The table below gives the maximum atomic spin moment and degree of spin polarisation near the Fermi level for 13 crystals that contain copper. All numbers come from PBE calculations run in SIESTA. The crystal structures had been relaxed with PBEsol before these calculations.

| crystal | max. spin moment of an atom (μB) | degree of spin polarisation (%) |
|---|---|---|
| Cu2HgSnO4 (I-42m) | 0.10 | 40 |
| Cr2GaCuSe6 (R3) | 2.76 | 53 |
| AlCoCu (half-Heusler) | 0.65 | 38 |
| Sr2CoCuO6 (P4/mmm) | 1.90 | 61 |
| CoCuAg2 (Ama2) | 1.58 | 57 |
| K2MnCuF6 (Fm-3m) | 4.05 | 100 |
| CoCu3 (Cmcm) | 1.57 | 60 |
| Co3Ni3Cu2 (P-4m2) | 1.70 | 75 |
| CoCu3 (C2/c) | 1.49 | 54 |
| Mn2CoCuGe2 (P-6m2) | 2.78 | 13 |
| MnCu2Sn (Ama2) | 2.89 | 33 |
| Co2Cu (P2/m) | 1.65 | 71 |
| CoNi2Cu (P2/m) | 1.68 | 73 |

The highest degree of spin polarisation near the Fermi level in the table belongs to K2MnCuF6 (100 %). The lowest degree of spin polarisation near the Fermi level belongs to Mn2CoCuGe2 (13 %). There is no obvious pattern linking the degree of spin polarisation near the Fermi level to the maximum atomic spin moment in these data.